Using the unnamed code at the r2SCAN+D3(BJ) level, I obtained the maximum atomic spin moment and gap between filled and empty levels of 15 point defects in crystals that contain tin, as listed below.

| crystal | crystal structure | defect | max. spin moment of an atom (μB) | gap between filled and empty levels (eV) |
|---|---|---|---|---|
| Ti2Sn3Se2S8 | P3m1 | Sn-on-Ti antisite (site 2 of 2), cell of 45 atoms | 0.00 | 0.000 |
| TiSnSeS3 | P3m1 | Ti-on-Sn antisite (next to 6 S), cell of 36 atoms | 0.05 | 0.000 |
| MgSnO2 | Pm | In-doped, cell of 24 atoms | 0.08 | 0.327 |
| CdSn2O3 | C2/m | N-doped, cell of 36 atoms | 0.12 | 0.442 |
| Ba2TiSnO6 | Fm-3m | Ba vacancy, cell of 29 atoms | 0.15 | 0.000 |
| Ba2ZrSnO6 | P4/mmm | Ba vacancy, cell of 29 atoms | 0.16 | 0.000 |
| Sn4Se7S | P3m1 | Sb-doped, cell of 36 atoms | 0.20 | 0.230 |
| Pt2Sn3S10 | C2/m | As-doped, cell of 45 atoms | 0.33 | 0.142 |
| Si3SnO8 | Immm | Si vacancy (site 1 of 2), cell of 47 atoms | 0.41 | 0.000 |
| SnO2 | rutile | 6.25% As | 0.44 | 0.369 |
| CaSnO3 | R-3 | P-doped, cell of 40 atoms | 0.49 | 1.160 |
| SnSeS | P3m1 | N-doped, cell of 36 atoms | 0.74 | 0.488 |
| HfSnS4 | P-3m1 | V-doped, cell of 24 atoms | 1.07 | 0.000 |
| ZrSnSe2S2 | P3m1 | V-doped, cell of 24 atoms | 1.09 | 0.000 |
| ZrSnS4 | P-3m1 | V-doped, cell of 24 atoms | 1.12 | 0.000 |

I find the largest maximum atomic spin moment for V-doped ZrSnS4 (1.12 μB) and the smallest for the Sn-on-Ti antisite in Ti2Sn3Se2S8 (0.00 μB). The maximum atomic spin moment and the gap between filled and empty levels do not appear to be related in any clear way here. The mean maximum atomic spin moment is 0.07 μB among the 3 crystals that contain titanium and 0.52 μB among the others.